The net spin moments per atom given here for 10 crystals of space group P-3m1 were obtained by calculation, using PBE as implemented in FLEUR MaX-R8.1. The calculations use structures that had first been relaxed with PBEsol. The mean atomic mass in the table is not a result of the calculations. It follows directly from the chemical formula.

```
crystal   net moment per atom (μB)  mean atomic mass (u)
CoGe                          0.71                  65.8
Cu2AgF3                       0.00                  48.7
Fe8CoNi3                      1.81                  56.8
KPrH2                         0.66                  45.5
Cr4Sn2CN                      0.43                  58.9
KErH2                         0.57                  52.1
FeNi2O3                       1.29                  36.9
Gd2O3                         2.80                  72.5
CrCoTe2                       1.19                  91.5
MnCrSe2                       0.23                  66.2
```

In this table, the net spin moment per atom and the mean atomic mass show no clear relation to each other.